For 15 crystals of space group P3m1, the volume per atom and isotopically pure lattice thermal conductivity at 300 K were computed at the PET-OMat-S+D3(BJ) level with UPET 0.3.1. The table gives the results.

| crystal | volume per atom (Å³) | lattice thermal conductivity at 300 K, single isotopes (W/(m K)) |
|---|---|---|
| Zn2CdTe3 | 30.27 | 3.34 |
| Ga5InSb6 | 29.86 | 6.04 |
| Al5GaSb6 | 29.09 | 27.96 |
| Al2Ga4Sb3As3 | 25.75 | 16.72 |
| Al2InAs3 | 24.58 | 19.25 |
| GaAlAs2 | 22.84 | 35.91 |
| Al5GaAs6 | 22.81 | 41.40 |
| Ga5InP6 | 21.07 | 42.99 |
| Al5GaP6 | 20.25 | 47.27 |
| ScCuS2 | 17.57 | 5.06 |
| Zn2CdO3 | 13.49 | 10.45 |
| ScGaN2 | 12.92 | 49.27 |
| ScAlN2 | 12.30 | 69.08 |
| AlBPN | 11.35 | 191.12 |
| Al5GaN6 | 10.59 | 137.78 |

The isotopically pure lattice thermal conductivity at 300 K spans from 3.34 W/(m K) for Zn2CdTe3 to 191.12 W/(m K) for AlBPN. As the isotopically pure lattice thermal conductivity at 300 K grows, the volume per atom tends to fall, though not in every case. Compare Al5GaSb6 and ScCuS2: the isotopically pure lattice thermal conductivity at 300 K is 27.96 W/(m K) for Al5GaSb6 and 5.06 W/(m K) for ScCuS2, while the volume per atom is 29.09 Å³ and 17.57 Å³. Against the tendency, the volume per atom of Al5GaSb6 is larger. Crystals that contain nitrogen (4 in the table) reach a mean isotopically pure lattice thermal conductivity at 300 K of 111.81 W/(m K), compared with 23.31 W/(m K) for the rest.